Calculated here with rev-vdW-DF2 in Quantum ESPRESSO 7.5: minimum direct gap and elastic constant C11 of 7 crystals that contain boron, one row per crystal.

<table>
<tr><th>crystal</th><th>structure</th><th>minimum direct gap (eV)</th><th>C11 (GPa)</th></tr>
<tr><td>BN</td><td>wurtzite</td><td>8.3</td><td>931.01</td></tr>
<tr><td>BN</td><td>R3m</td><td>4.7</td><td>893.94</td></tr>
<tr><td>BN</td><td>zinc blende</td><td>8.9</td><td>781.72</td></tr>
<tr><td>AlBCO</td><td>P3m1</td><td>1.7</td><td>475.03</td></tr>
<tr><td>BP</td><td>P6_3/mmc</td><td>0.8</td><td>401.76</td></tr>
<tr><td>BP</td><td>R3m</td><td>0.9</td><td>401.20</td></tr>
<tr><td>BP</td><td>P-6m2</td><td>0.8</td><td>400.17</td></tr>
</table>

Of all entries, BN (wurtzite) comes out with the highest elastic constant C11 (931.01 GPa) and BP (P-6m2) with the lowest elastic constant C11 (400.17 GPa). Set side by side, elastic constant C11 and minimum direct gap mostly move in the same direction, a higher elastic constant C11 going with a larger minimum direct gap. Not every pair follows the tendency. The elastic constant C11 of BN (wurtzite) is higher than that of BN (zinc blende) (931.01 GPa versus 781.72 GPa), while its minimum direct gap of 8.3 eV is smaller than the 8.9 eV of BN (zinc blende). Among the 3 crystals that contain nitrogen, the mean elastic constant C11 comes to 868.89 GPa, while the others have a mean of 419.54 GPa.